### Debye temperature, elastic constant C13 and density of crystals of space group P3m1 from calculation

In the following table you will find 10 crystals of space group P3m1 together with their Debye temperature, elastic constant C13 and density. All of these numbers were calculated with MACE-MPA-0 in MACE 0.3.16.

| crystal | elastic Debye temperature (K) | C13 (GPa) | density (g/cm³) |
|---|---|---|---|
| InCuAg2 | 187.0 | 61.3 | 8.955 |
| Be2Cd4Se3S3 | 224.4 | 37.9 | 4.656 |
| Mn2BeSeS2 | 236.2 | 34.7 | 3.639 |
| MnCoPd | 328.9 | 64.7 | 9.007 |
| MgHfN2 | 426.2 | 70.9 | 7.623 |
| Co3Ir2Ru | 432.8 | 155.1 | 14.197 |
| Al2Ga4PN5 | 547.9 | 71.4 | 4.726 |
| Ta3Nb5N8 | 606.0 | 242.8 | 10.652 |
| TaNbCrC3 | 631.2 | 211.0 | 9.666 |
| GeSiC2 | 765.9 | 60.4 | 4.520 |

The elastic constant C13 ranges from 34.7 GPa for Mn2BeSeS2 to 242.8 GPa for Ta3Nb5N8. Crystals with a higher density mostly have a higher elastic constant C13 as well. The tendency does not hold for InCuAg2 and Al2Ga4PN5. The density of InCuAg2 is 8.955 g/cm³ and that of Al2Ga4PN5 is 4.726 g/cm³, but the elastic constant C13 of InCuAg2, 61.3 GPa, is lower than the 71.4 GPa of Al2Ga4PN5.